Results for point defects in crystals that contain oxygen: substitution energy and gap between filled and empty levels

The following table holds substitution energy and gap between filled and empty levels of 7 point defects in crystals that contain oxygen, as computed with HSE06 in the unnamed code.

| crystal | crystal structure | defect | substitution energy (eV) | gap between filled and empty levels (eV) |
|---|---|---|---|---|
| SrTiO3 | I4/mcm | Ru-doped, cell of 40 atoms | 8.010 | 2.2 |
| ZrO2 | P2_1/c | Zn-doped, cell of 24 atoms | 11.181 | 1.7 |
| Cu2O | Pn-3m | Rh-doped, cell of 24 atoms | 1.134 | 1.3 |
| TiO2 | I4_1/amd | Pt-doped, cell of 30 atoms | 9.232 | 3.3 |
| La2O3 | P-3m1 | V-doped, cell of 45 atoms | 2.731 | 3.2 |
| BaWO4 | I4_1/a | Ca-doped, cell of 24 atoms | 0.695 | 6.2 |
| Ca3GeO | Pm-3m | S-doped, cell of 40 atoms | 3.466 | 0.5 |

For this set, knowing the substitution energy tells us little about the gap between filled and empty levels. The gap between filled and empty levels spans from 0.5 eV for S-doped Ca3GeO to 6.2 eV for Ca-doped BaWO4. The defects are neutral, and their energies refer to atoms exchanged with the pure elements.